This section turns to 13 crystals that contain selenium, whose band gap and mean nearest-neighbour distance were computed with PBE as implemented in the unnamed plane-wave code and are listed in the table that follows.

| crystal | structure | band gap (eV) | mean nearest-neighbour distance (Å) |
|---|---|---|---|
| NaLiSe | half-Heusler | 2.5 | 2.8107 |
| HfPtSe2S2 | Imm2 | 0.4 | 2.4845 |
| Li2PdSe2 | Immm | 0.3 | 2.5036 |
| Cd5Te4Se | Cm | 0.3 | 2.8075 |
| LiSbSe2 | Pmmn | 0.3 | 2.7677 |
| Se3S5 | I4/mmm | 0.0 | 2.6753 |
| Ag8SnSe6 | Pmn2_1 | 0.0 | 2.6065 |
| ZnPb2TeSe2 | Immm | 0.0 | 2.9290 |
| Sn4TeSe3 | Pm-3m | 0.0 | 3.0751 |
| FeSe | NiAs type | 0.0 | 2.5691 |
| Cd3Hg3TeSe2S3 | P31m | 0.0 | 2.6331 |
| Mn2Bi2Se2O3 | I4/mmm | 0.0 | 2.3332 |
| AlCuSiSe4 | Aem2 | 0.0 | 2.3350 |

Of all the crystals listed, Sn4TeSe3 shows the largest mean nearest-neighbour distance (3.0751 Å), while the smallest mean nearest-neighbour distance belongs to Mn2Bi2Se2O3 (2.3332 Å). No clear relation between the band gap and the mean nearest-neighbour distance emerges from these results.